The table below lists the minimum optical phonon frequency and volume per atom of 10 crystals that contain oxygen, calculated with PBE in VASP 6.6.1.

\begin{tabular}{lrr}
\hline
crystal & min. optical phonon at Γ (cm⁻¹) & volume per atom (Å³) \\
\hline
KAuSeO6 (P312) & 96.39 & 15.396 \\
SnO2 (P4\_2/nmc) & 35.22 & 11.905 \\
Ba2ScTaO6 (Pmm2) & -83.85 & 14.489 \\
YTaO4 (I-4m2) & -56.76 & 14.994 \\
CeO2 (fluorite) & 256.44 & 13.592 \\
NaScO2 (R-3m) & 159.15 & 12.030 \\
MgO (Pm-3n) & 191.93 & 14.848 \\
Cu3AgSO (R3m) & 55.92 & 17.222 \\
NaRuO2 (R-3m) & 172.29 & 11.109 \\
Zr3HfO8 (Pmm2) & 56.97 & 11.467 \\
\hline
\end{tabular}

At the upper end of the minimum optical phonon frequency values is CeO2 with 256.44 cm⁻¹. At the lower end is Ba2ScTaO6 with −83.85 cm⁻¹. I see no clear relation between the minimum optical phonon frequency and the volume per atom in this table. Cu3AgSO and Zr3HfO8 are practically equal in minimum optical phonon frequency (55.92 cm⁻¹, 56.97 cm⁻¹) yet differ clearly in volume per atom (17.222 Å³, 11.467 Å³).

Measured volumes are generally somewhat smaller than those from PBE, and measured densities correspondingly somewhat higher. As is conventional, the table reports imaginary frequencies with a negative sign. A structure showing one or more of them is not stable in the form considered.